Here we look at 8 crystals of space group Pmn2_1. For each one, AM05 calculations in VASP 6.6.1 gave the density of states near the Fermi level, lattice parameter b and formation energy shown in the table.

| crystal | DOS within 0.2 eV of the Fermi level (states/eV per atom) | b (Å) | formation energy (eV/atom) |
|---|---|---|---|
| TiCoGe2 | 0.6 | 5.704 | -0.3726 |
| TiNiGe2 | 0.4 | 5.720 | -0.4068 |
| TaNiSi2 | 0.5 | 5.274 | -0.4513 |
| TiIrGe2 | 0.6 | 5.575 | -0.4597 |
| TiPdGe2 | 0.4 | 5.871 | -0.4606 |
| TiNiSi2 | 0.3 | 5.400 | -0.6758 |
| HfNiSi2 | 0.3 | 5.587 | -0.6980 |
| ZrNiSi2 | 0.3 | 5.621 | -0.7693 |

Knowing the formation energy of a crystal here tells you little about its lattice parameter b. Take the 4 crystals that contain germanium. Their mean lattice parameter b is 5.718 Å, against 5.471 Å for the others.